# Calculated ionisation energy, minimum direct gap and electron affinity for films with (10-10) faces that contain selenium

Here are ionisation energy, minimum direct gap and electron affinity for 10 films with (10-10) faces that contain selenium. Every value was calculated with HSE06@PBE, using GPAW 26.7.0. Before these runs, all structures were relaxed with r2SCAN.

```
crystal,crystal structure,film,ionisation energy (eV),minimum direct gap (eV),electron affinity (eV)
Cd2SeS(10-10),P6_3mc,3.7 Å,6.217,2.5,3.72
Pb6Te5Se(10-10),P-3m1,3.9 Å,4.792,0.9,3.88
MgCd5SeS5(10-10),P31m,6.2 Å,6.727,3.1,3.68
ZnPbSeS(10-10),P6_3mc,10.2 Å,5.730,2.0,3.85
Mg3Se2S(10-10),P-3m1,9.8 Å,4.982,1.6,3.36
Cd3TeSe2(10-10),P6_3mc,7.6 Å,5.811,1.8,4.05
CdPbSe2(10-10),P6_3mc,11.0 Å,5.721,2.0,3.76
HgSe(10-10),P3_121,6.2 Å,6.010,1.7,4.30
ZnSe(10-10),wurtzite,14.0 Å,6.332,2.6,3.73
CdSe(10-10),wurtzite,3.7 Å,6.175,2.5,3.65
```

For Pb6Te5Se(10-10) the ionisation energy is 4.792 eV, the lowest in the set, whereas MgCd5SeS5(10-10) reaches 6.727 eV, the highest. By and large, the ionisation energy is higher for crystals whose minimum direct gap is larger. An exception shows up with CdPbSe2(10-10), whose minimum direct gap of 2.0 eV is larger than that of HgSe(10-10) (1.7 eV). Its ionisation energy, 5.721 eV, is nonetheless lower than the 6.010 eV of HgSe(10-10). For the 3 entries that contain lead, the mean ionisation energy comes to 5.414 eV. The remaining crystals average 6.036 eV.